The effective electron mass and minimum direct gap of 14 crystals of three elements are tabulated below. I obtained them from calculations with PBEsol, carried out in VASP 6.6.1. Mean atomic mass is fixed by the formula, so it is not a result of these calculations.

```
crystal                electron mass (mₑ)  minimum direct gap (eV)  mean atomic mass (u)
ScAl3N4 (Pm)                         0.33                     3.72                    23
GaAl3N4 (P-43m)                      0.44                     3.32                    26
Al3InO6 (R-3)                        0.37                     3.79                    29
Na4SnO4 (P-1)                        0.38                     2.16                    31
MgGe2O5 (P-1)                        0.31                     2.69                    31
V2Zn2O7 (C2/m)                       1.35                     2.11                    31
Li2AgCl3 (Immm)                      0.42                     3.51                    38
Ga3AlAs4 (Pm)                        0.04                     0.62                    67
LuTaO4 (P2_1)                        1.71                     3.36                    70
Ba2CdO3 (C2/c)                       0.40                     2.10                    73
Au2GeS3 (Fdd2)                       0.37                     0.77                    94
Lu2CdSe4 (spinel)                    0.14                     0.56                   111
KLuTe2 (I4/mcm)                      0.97                     1.50                   117
HfGaAu (half-Heusler)                0.36                     0.86                   148
```

I see a tendency for the minimum direct gap to run against the mean atomic mass: where the mean atomic mass is higher, the minimum direct gap is mostly smaller. One exception is LuTaO4: its mean atomic mass is higher than that of V2Zn2O7 (70 u against 31 u), yet its minimum direct gap is larger (3.36 eV against 2.11 eV). I find the largest minimum direct gap for Al3InO6, 3.79 eV, and the smallest minimum direct gap for Lu2CdSe4, 0.56 eV.